We calculated density and volume per atom for 11 crystals that contain tin. The method was SevenNet-0, and the program was SevenNet. The formula of each crystal fixes its mean atomic mass. The calculations play no part in it.

| crystal | structure | density (g/cm³) | mean atomic mass (u) | volume per atom (Å³) |
|---|---|---|---|---|
| MgAg4Sn | F-43m | 7.8 | 95.7 | 20.504 |
| NaLaHfSnO6 | F-43m | 6.7 | 55.5 | 13.665 |
| ZnSnO3 | I4/mcm | 6.3 | 46.4 | 12.238 |
| Ag2HgSnTe4 | I-42m | 6.2 | 130.7 | 35.063 |
| Si3GeSn3Pb2C3 | Cm | 5.9 | 80.3 | 22.460 |
| CdSnSbP | R3m | 5.2 | 96.0 | 30.852 |
| CdSnP2 | I-42d | 4.6 | 73.3 | 26.284 |
| Li2SnTe3 | Cc | 4.4 | 85.9 | 32.699 |
| Si4Ge3Sn | Pmm2 | 4.0 | 56.1 | 23.107 |
| SnSeS | I2_12_12_1 | 3.9 | 76.6 | 32.313 |
| GeSnO4 | P6_3 | 3.3 | 42.6 | 21.397 |

For the volume per atom, ZnSnO3 marks the low end of the table and Ag2HgSnTe4 the high end. The mean atomic mass and the volume per atom tend to rise together. The tendency does not hold for MgAg4Sn and CdSnP2. MgAg4Sn has a higher mean atomic mass (95.7 u vs. 73.3 u). Its volume per atom is nonetheless smaller (20.504 Å³ vs. 26.284 Å³).